## Crystals that contain selenium: effective electron mass, effective hole mass and volume per atom

Below are 8 crystals that contain selenium. For each one the effective electron mass, effective hole mass and volume per atom were calculated with rev-vdW-DF2, using VASP 6.6.1.

```
crystal,structure,electron mass (mₑ),hole mass (mₑ),volume per atom (Å³)
Ga2InSe3,Cm,0.073,0.12,26.52
Hf2Se3S,Pm,0.425,0.26,24.17
Hf3Se5S,R3,0.444,0.30,24.40
SbAs3Se6,Pmc2_1,0.260,0.40,25.19
Sc2SeO2,I4/mmm,3.237,0.50,14.72
MgPbSe2,R3m,0.330,0.89,29.13
WMo2Se2S4,P3m1,0.656,0.95,18.70
WMoTe2Se2,Cm,0.514,1.49,23.06
```

The volume per atom and the effective electron mass mostly move in opposite ways. A crystal with a larger volume per atom usually has a smaller effective electron mass. Not every pair follows the trend. Take Hf3Se5S and Hf2Se3S, with a volume per atom of 24.40 Å³ and 24.17 Å³. The effective electron mass values are 0.444 mₑ and 0.425 mₑ. So the effective electron mass of Hf3Se5S is larger, against the trend. Of all the crystals, MgPbSe2 has the largest volume per atom. It is 29.13 Å³. At the other end stands Sc2SeO2, with 14.72 Å³.